The table below gives the work function, surface energy and density of states near the Fermi level of 14 films with (110) faces, calculated with PBE in GPAW.

| crystal | crystal structure | film | work function (eV) | surface energy (J/m²) | DOS within 0.2 eV of the Fermi level (states/eV per atom) |
|---|---|---|---|---|---|
| ZrN(110) | rock salt | 11.4 Å | 2.8 | 2.58 | 0.43 |
| Hf2CN(110) | P4/mmm | 6.9 Å | 2.8 | 1.56 | 0.24 |
| LuAu(110) | CsCl type | 5.0 Å | 3.5 | 1.02 | 0.62 |
| ScCu(110) | CsCl type | 9.2 Å | 3.5 | 1.34 | 1.00 |
| LiAl2Ni(110) | Heusler | 6.2 Å | 3.9 | 1.23 | 0.42 |
| ScRu(110) | CsCl type | 9.1 Å | 4.0 | 1.85 | 1.01 |
| TaNbGa6(110) | Cmme | 9.2 Å | 4.3 | 1.21 | 0.61 |
| Mo(110) | bcc | 13.4 Å | 4.5 | 2.87 | 0.84 |
| MnGa(110) | P4/mmm | 9.6 Å | 4.5 | 1.41 | 0.68 |
| Fe2CoNi(110) | P4/mmm | 7.2 Å | 4.6 | 2.37 | 1.16 |
| MnFeNi2(110) | Pmmm | 8.3 Å | 4.6 | 1.87 | 0.70 |
| Fe3C2(110) | I4/mmm | 6.0 Å | 4.9 | 0.70 | 0.70 |
| NiPt(110) | P4/mmm | 3.8 Å | 5.4 | 2.03 | 1.54 |
| AgSe(110) | zinc blende | 4.2 Å | 5.7 | 0.23 | 1.14 |

The density of states near the Fermi level runs from 0.24 states/eV per atom for Hf2CN(110) up to 1.54 states/eV per atom for NiPt(110). A higher density of states near the Fermi level usually goes with a larger work function in this table. This is a tendency, and it has exceptions. The tendency does not hold everywhere. Take ScCu(110) and MnGa(110): ScCu(110) has the higher density of states near the Fermi level, 1.00 states/eV per atom against 0.68 states/eV per atom, but its work function of 3.5 eV is smaller than the 4.5 eV of MnGa(110). Look also at ScRu(110) and MnFeNi2(110). The density of states near the Fermi level is higher for ScRu(110), with 1.01 states/eV per atom against 0.70 states/eV per atom for MnFeNi2(110). The work function of ScRu(110), however, is smaller: 4.0 eV for ScRu(110) against 4.6 eV for MnFeNi2(110).